### A table of mean nearest-neighbour distance, formation energy and Fermi velocity for crystals of three elements

We calculated the mean nearest-neighbour distance, formation energy and Fermi velocity of 6 crystals of three elements with optB86b-vdW, using VASP, and collected the results in the table below.

\begin{tabular}{lrrrr}
\hline
crystal & structure & mean nearest-neighbour distance (Å) & formation energy (eV/atom) & mean Fermi velocity (×10⁵ m/s) \\
\hline
BSbN2 & P-6m2 & 1.981 & 1.435 & 4.5 \\
NbVC & P3m1 & 2.094 & -0.454 & 2.3 \\
VWC2 & Pmm2 & 2.149 & -0.177 & 2.9 \\
ZnGa2Ni & P-3m1 & 2.422 & -0.155 & 7.8 \\
Li2GaIr & F-43m & 2.584 & -0.408 & 8.2 \\
InNiCu2 & P4/mmm & 2.632 & -0.021 & 6.1 \\
\hline
\end{tabular}

Ordering the crystals by rising Fermi velocity puts them roughly in order of rising mean nearest-neighbour distance too. The tendency does not hold for BSbN2 and NbVC. With 4.5 ×10⁵ m/s, BSbN2 has a higher Fermi velocity than NbVC (2.3 ×10⁵ m/s), while its mean nearest-neighbour distance, 1.981 Å, is smaller than that of NbVC (2.094 Å).